I ran TPSS calculations in VASP for 15 films with (100) faces, and the table gives the resulting ionisation energy and band gap. The crystal structures had been relaxed with r2SCAN before these calculations.

\begin{tabular}{lrrrr}
\hline
crystal & crystal structure & film & ionisation energy (eV) & band gap (eV) \\
\hline
SiGeO4(100) & Cmmm & 12.3 Å & 8.09 & 3.2 \\
HfO2(100) & rutile & 12.0 Å & 7.67 & 4.2 \\
HfSnO4(100) & P2\_1/m & 11.3 Å & 6.89 & 2.3 \\
SrZrO3(100) & Pnma & 8.7 Å & 5.79 & 3.7 \\
GaAlN2(100) & Pca2\_1 & 13.6 Å & 5.58 & 2.3 \\
ThSO(100) & P4/nmm & 5.9 Å & 5.31 & 2.6 \\
LaLuO3(100) & P2\_1/m & 11.9 Å & 5.21 & 3.5 \\
Mg2SeS(100) & Pmmn & 7.5 Å & 5.21 & 1.9 \\
Al4GaSb5(100) & Imm2 & 8.7 Å & 4.84 & 0.8 \\
AlGa2Sb3(100) & Imm2 & 8.7 Å & 4.66 & 0.7 \\
Pb2SeS(100) & P4/nmm & 8.6 Å & 4.49 & 1.2 \\
Sn3TeSe2(100) & Immm & 8.7 Å & 4.35 & 0.5 \\
CuBiSeO(100) & P4/nmm & 3.9 Å & 3.77 & 0.5 \\
Sc5InN6(100) & C2/m & 9.6 Å & 3.35 & 0.7 \\
RbO(100) & Immm & 8.3 Å & 1.87 & 1.0 \\
\hline
\end{tabular}

- As a rule, though not without exceptions, a larger band gap goes together with a higher ionisation energy in this table.
- This does not hold for LaLuO3(100) and HfSnO4(100). Although the band gap of LaLuO3(100) is larger (3.5 eV compared with 2.3 eV), its ionisation energy is lower (5.21 eV compared with 6.89 eV).
- A comparison of RbO(100) with Sn3TeSe2(100) also runs against the trend. With 1.0 eV against 0.5 eV, RbO(100) has the larger band gap, but its ionisation energy of 1.87 eV is lower than that of Sn3TeSe2(100), which is 4.35 eV.
- The 8 crystals that contain oxygen have a mean band gap of 2.6 eV, against 1.2 eV for the others.